For 6 crystals with the zinc-blende structure, we calculated the mean nearest-neighbour distance and minimum direct gap with LDA+SOC, running VASP. Here is what came out. The mean atomic mass is given by the formula of each crystal and is not an output of the calculations.

```
crystal  mean nearest-neighbour distance (Å)  mean atomic mass (u)  minimum direct gap (eV)
ZnTe                                   2.603                  96.5                    0.999
InP                                    2.525                  72.9                    0.564
CdSe                                   2.610                  95.7                    0.295
BP                                     1.948                  20.9                    3.377
GaP                                    2.337                  50.3                    1.861
AlP                                    2.357                  29.0                    3.185
```

The mean nearest-neighbour distance is largest for CdSe and smallest for BP, with values of 2.610 Å and 1.948 Å. As a rough rule here, the higher the mean atomic mass, the larger the mean nearest-neighbour distance. The trend does not hold for ZnTe compared with CdSe. With 96.5 u against 95.7 u, ZnTe has the higher mean atomic mass, but its mean nearest-neighbour distance of 2.603 Å is smaller than that of CdSe, which is 2.610 Å. In the series BP 1.948 Å, AlP 2.357 Å, GaP 2.337 Å, InP 2.525 Å, the steps down the group do not push the mean nearest-neighbour distance consistently one way.